Below you'll find transverse speed of sound, bulk modulus and volume per atom of 9 crystals of space group C2/m that contain platinum, as calculated with MACE-MPA-0 in MACE. As with any calculation of this kind, it is not clear from these results whether all of these crystals can be made. Some have never been made.

| crystal | transverse speed of sound (km/s) | bulk modulus (GPa) | volume per atom (Å³) |
|---|---|---|---|
| HfPtSn2Se8 | 1.450 | 26 | 26.902 |
| CoNi2Pt | 2.813 | 217 | 12.322 |
| Fe3Ni2AgPt6 | 2.352 | 212 | 14.305 |
| Pt6Si3Ge | 2.038 | 195 | 15.585 |
| Fe3NiAg2Pt6 | 2.223 | 196 | 14.799 |
| Co2NiPt | 2.860 | 216 | 12.390 |
| Ca2PtRhO6 | 3.088 | 143 | 11.664 |
| Fe2Ni3Pt3 | 2.334 | 207 | 13.260 |
| Al3CoNiPt | 2.457 | 182 | 12.842 |

HfPtSn2Se8 has the largest volume per atom here (26.902 Å³), and Ca2PtRhO6 the smallest (11.664 Å³). Mostly, the crystals with a larger volume per atom show a lower transverse speed of sound. An exception shows up with Fe3Ni2AgPt6, whose volume per atom of 14.305 Å³ is larger than that of Fe2Ni3Pt3 (13.260 Å³). Its transverse speed of sound, 2.352 km/s, is nonetheless higher than the 2.334 km/s of Fe2Ni3Pt3. For the 6 entries that contain nickel, the mean volume per atom comes to 13.320 Å³. The remaining crystals average 18.050 Å³.